### Computed outward shift of the neighbours and maximum shift of a host atom for a set of point defects in crystals that contain tellurium

Values of outward shift of the neighbours and maximum shift of a host atom are given for 13 point defects in crystals that contain tellurium. They were obtained from SevenNet-l3i5+D3(BJ) calculations run in SevenNet.

| crystal | crystal structure | defect | mean outward shift of neighbours (Å) | max. shift of a host atom (Å) |
|---|---|---|---|---|
| Cd4Te3Se | P3m1 | Cd vacancy (site 4 of 4), cell of 31 atoms | -0.321 | 0.32 |
| Sb2Te2Se | P-1 | Sb vacancy (next to 2 Se and 4 Te), cell of 29 atoms | -0.043 | 0.31 |
| Na5AgTeO2 | P4/mmm | O vacancy, cell of 35 atoms | -0.283 | 0.28 |
| WMoTeSe3 | P3m1 | Se vacancy (site 6 of 6), cell of 35 atoms | -0.043 | 0.20 |
| BiSbTe2 | P3m1 | Sb vacancy (site 3 of 3), cell of 35 atoms | 0.132 | 0.15 |
| BiSb3Te3Se3 | R3m | Se vacancy (next to 6 Sb), cell of 29 atoms | -0.092 | 0.13 |
| Zn2TeSe | R3m | Te-on-Se antisite, cell of 28 atoms | 0.123 | 0.13 |
| Bi2Te2Se | R-3m | Bi vacancy, cell of 34 atoms | -0.015 | 0.12 |
| Bi4Te3S3 | R3m | Bi-on-Te antisite (site 1 of 3), cell of 30 atoms | -0.103 | 0.11 |
| LiSbTe2 | P-3m1 | Sb-on-Te antisite, cell of 36 atoms | -0.020 | 0.10 |
| Sb2Te3 | – | Sb-on-Te antisite (3-fold site), sheet, cell of 35 atoms | -0.053 | 0.08 |
| Ga2TeSe | P6_3mc | Se-on-Te antisite, cell of 32 atoms | -0.074 | 0.07 |
| MgZnCd3Te5 | Cm | Mg-on-Cd antisite (site 2 of 3), cell of 30 atoms | -0.048 | 0.06 |

Within this set, the maximum shift of a host atom gives no useful indication of the outward shift of the neighbours. The maximum shift of a host atom is largest for the Cd vacancy in Cd4Te3Se and smallest for the Mg-on-Cd antisite in MgZnCd3Te5, at 0.32 Å and 0.06 Å respectively.